For 9 sheets that contain selenium I computed the band gap and electron affinity with rVV10 in VASP, and the results are collected in the table below. The crystal structures were relaxed beforehand with PBE+D3(BJ).

```
crystal           form  band gap (eV)  electron affinity (eV)
GeSnSe4   single layer            0.2                     5.6
Sn3Se2S4      2 layers            0.8                     5.4
Hf2SeS3       2 layers            0.8                     5.3
Hf3SeS5       2 layers            0.9                     5.3
HfSe2         2 layers            0.4                     5.1
ZnCd3Se4      3 layers            1.0                     4.9
GaInSeS   single layer            1.2                     4.7
GaInSe2       2 layers            1.0                     4.6
MoSe2         3 layers            0.9                     4.2
```

The electron affinity is largest for GeSnSe4, at 5.6 eV, and smallest for MoSe2, at 4.2 eV. The band gap and the electron affinity broadly run against each other here: where the first is larger, the second is usually smaller. The trend breaks for ZnCd3Se4 relative to MoSe2, where a larger band gap (1.0 eV rather than 0.9 eV) comes with an electron affinity that is larger, namely 4.9 eV rather than 4.2 eV.